For 10 crystals of space group P6_3/mmc, the transverse speed of sound, elastic constant C12, maximum zone-centre phonon frequency without LO shift and elastic constant C44 were calculated with PET-OMAD-S. The calculations were run in UPET 0.3.1, and the results are collected in the table.

\begin{tabular}{lrrrr}
\hline
crystal & transverse speed of sound (km/s) & C12 (GPa) & max. phonon at Γ, no LO shift (cm⁻¹) & C44 (GPa) \\
\hline
Li3As & 3.4 & 17.2 & 457.80 & 20.0 \\
Li3P & 4.8 & 21.9 & 484.55 & 23.7 \\
LiMgSn & 2.1 & 42.5 & 295.25 & 15.3 \\
Hf4AlN3 & 3.1 & 108.5 & 557.57 & 132.2 \\
HfBeSi & 3.8 & 60.6 & 695.22 & 134.2 \\
Ag3Pt & 1.9 & 120.5 & 190.97 & 43.6 \\
Li3N & 5.5 & 55.8 & 619.18 & 48.1 \\
ScInS2 & 2.7 & 28.5 & 352.08 & 28.3 \\
ReB2 & 4.5 & 129.8 & 765.99 & 256.9 \\
Ti3GaC2 & 4.6 & 91.2 & 665.50 & 117.8 \\
\hline
\end{tabular}

Among the listed crystals, the maximum zone-centre phonon frequency without LO shift is highest for ReB2, at 765.99 cm⁻¹, and lowest for Ag3Pt, at 190.97 cm⁻¹. In general, the elastic constant C44 is higher where the maximum zone-centre phonon frequency without LO shift is higher. An exception is found for Li3As and Ag3Pt: the maximum zone-centre phonon frequency without LO shift of Li3As is higher (457.80 cm⁻¹ against 190.97 cm⁻¹), yet its elastic constant C44 is lower (20.0 GPa against 43.6 GPa). When one element is replaced by the next one down its group, the maximum zone-centre phonon frequency without LO shift falls at each step: Li3N 619.18 cm⁻¹, Li3P 484.55 cm⁻¹, Li3As 457.80 cm⁻¹.